The effective electron mass and band gap listed here for 7 crystals that contain oxygen are calculated values (PBEsol, FLEUR). Relaxation of the structures had been done earlier, with r2SCAN. The mean atomic mass is given by the formula rather than calculated.

```
crystal    structure  electron mass (mₑ)  band gap (eV)  mean atomic mass (u)
KBaHfNbO6      F-43m               0.484          2.402                  54.4
HfGeO4         P-4m2               0.259          1.208                  52.5
Lu2ScAlO6       C2/m               0.540          3.817                  51.8
Li2HfTeO6         R3               0.796          3.357                  41.6
SrCaO2          R-3m               0.533          3.291                  39.9
Zn2AlInO5   P6_3/mmc               0.248          1.600                  39.2
Sr2SiGeO6      Fm-3m               0.242          1.334                  37.2
```

On the whole, the band gap is larger for crystals whose effective electron mass is larger. The tendency fails for HfGeO4 compared with Zn2AlInO5. Its effective electron mass is larger (0.259 mₑ against 0.248 mₑ), but its band gap is smaller (1.208 eV against 1.600 eV). The largest band gap belongs to Lu2ScAlO6, at 3.817 eV, and the smallest band gap to HfGeO4, at 1.208 eV.

PBEsol tends to give band gaps below the measured values.